We report calculated effective electron mass and band gap for 6 crystals of space group Pm that contain carbon. Calculations used r2SCAN in GPAW 26.7.0. Unlike the other columns, the mean atomic mass follows from the chemical formula rather than from calculation.

| crystal | mean atomic mass (u) | electron mass (mₑ) | band gap (eV) |
|---|---|---|---|
| Sr2CaMgC4O12 | 24.0 | 1.702 | 5.23 |
| Si3GeC2N8 | 20.9 | 0.476 | 2.03 |
| Si5SnC6 | 27.6 | 0.295 | 1.24 |
| Si3Ge2CN8 | 25.3 | 0.494 | 1.88 |
| Si7SnC8 | 25.7 | 0.346 | 1.92 |
| HfSi7C8 | 29.4 | 0.435 | 1.94 |

Crystals with a larger effective electron mass tend to have a larger band gap. For Si3Ge2CN8 and HfSi7C8 the trend does not hold: Si3Ge2CN8 has the larger effective electron mass (0.494 mₑ, 0.435 mₑ for HfSi7C8), and its band gap of 1.88 eV is smaller than the 1.94 eV of HfSi7C8. Among the listed crystals, band gap is largest for Sr2CaMgC4O12 (5.23 eV) and smallest for Si5SnC6 (1.24 eV).